### Calculated formation energy, density and Poisson's ratio of crystals of two elements

The table below lists the formation energy, density and Poisson's ratio of 13 crystals of two elements, calculated with PBEsol in GPAW 26.7.0. The mean atomic mass is taken from the formula of each crystal, not from the calculations.

```
crystal   structure  formation energy (eV/atom)  density (g/cm³)  mean atomic mass (u)  Poisson's ratio
Li3Ag         Fm-3m                     -0.1269              3.3                  32.2             0.37
Li3Ag        I4/mmm                     -0.1278              3.3                  32.2             0.33
SiGe          P-6m2                      0.0309              3.9                  50.4             0.24
SiSn       wurtzite                      0.1464              4.5                  73.4             0.24
LaP       rock salt                     -1.5654              5.3                  84.9             0.25
InS            Pnnm                     -0.5517              5.3                  73.4             0.25
AlNi           R-3m                     -0.4122              5.8                  42.8             0.31
AlFe      CsCl type                     -0.3439              5.9                  41.4             0.26
CdS       rock salt                     -0.5552              6.1                  72.2             0.30
YGa2         P6/mmm                     -0.6972              6.2                  76.1             0.22
SnO2           Pa-3                     -1.6821              7.5                  50.2             0.29
AlNi3    Cu3Au type                     -0.4418              7.7                  50.8             0.30
ZnNi         P4/mmm                     -0.2745              9.0                  62.0             0.32
```

Among these crystals, Li3Ag (Fm-3m) has the highest Poisson's ratio, at 0.37, and YGa2 the lowest, at 0.22. Taken as a whole, the table shows a tendency for the mean atomic mass to be lower in crystals whose Poisson's ratio is higher. For ZnNi (Poisson's ratio 0.32, mean atomic mass 62.0 u) and AlFe (Poisson's ratio 0.26, mean atomic mass 41.4 u), the tendency fails: the higher Poisson's ratio belongs to ZnNi, yet its mean atomic mass is higher.